## Density, minimum direct gap and volume per atom of crystals of space group Imm2

SIESTA calculations with AM05 supplied the density, minimum direct gap and volume per atom of the 7 crystals of space group Imm2 tabulated below. Unlike the other columns, the mean atomic mass requires no calculation beyond the formula.

| crystal | mean atomic mass (u) | density (g/cm³) | minimum direct gap (eV) | volume per atom (Å³) |
|---|---|---|---|---|
| Ga2S3 | 47.13 | 3.572 | 1.548 | 21.904 |
| SiGe | 50.36 | 3.858 | 0.449 | 21.677 |
| Ga2Se3 | 75.27 | 4.890 | 0.603 | 25.562 |
| AlIn2As3 | 80.23 | 4.998 | 0.404 | 26.655 |
| Sc2GeTe3Se | 89.19 | 5.519 | 0.245 | 26.834 |
| Zn3Cd2O5 | 50.10 | 6.193 | 0.235 | 13.432 |
| Ga2InN3 | 49.38 | 6.392 | 0.764 | 12.828 |

A higher mean atomic mass goes, on the whole, with a larger volume per atom. Compared with Ga2S3, Zn3Cd2O5 has a higher mean atomic mass, 50.10 u against 47.13 u. Even so, its volume per atom of 13.432 Å³ is smaller than that of Ga2S3, 21.904 Å³. Sc2GeTe3Se shows the largest volume per atom in the table (26.834 Å³), while Ga2InN3 shows the smallest (12.828 Å³).